## The effective electron mass and minimum direct gap of crystals that contain barium from calculation

For 6 crystals that contain barium, the effective electron mass and minimum direct gap were computed with VASP using revTPSS. The values are collected in the table below. For the structures themselves, a prior relaxation with r2SCAN was used. Strictly speaking, the mean atomic mass is not an outcome of the calculations but a consequence of the composition given by the formula.

| crystal | structure | mean atomic mass (u) | electron mass (mₑ) | minimum direct gap (eV) |
|---|---|---|---|---|
| BaCaSn2O6 | P4/mmm | 51.1 | 0.2 | 2.24 |
| BaSn2PbO6 | P4/mmm | 67.8 | 0.2 | 2.12 |
| Ba2TiPbO6 | P4/mmm | 62.6 | 0.3 | 1.36 |
| BaGaBO4 | Pnma | 40.3 | 0.4 | 3.86 |
| Ba3ZrTi2O9 | Cmmm | 49.5 | 0.6 | 2.26 |
| BaScNbPbO6 | R3 | 57.8 | 0.8 | 2.89 |

At the upper end of the minimum direct gap values stands BaGaBO4 with 3.86 eV. The lower end is held by Ba2TiPbO6, with 1.36 eV. The table shows a general tendency for the minimum direct gap to decrease with increasing mean atomic mass, even if individual crystals depart from it. The tendency is not without exceptions. Thus BaSn2PbO6 has a higher mean atomic mass than Ba2TiPbO6 (67.8 u against 62.6 u), yet its minimum direct gap is larger: 2.12 eV compared with 1.36 eV.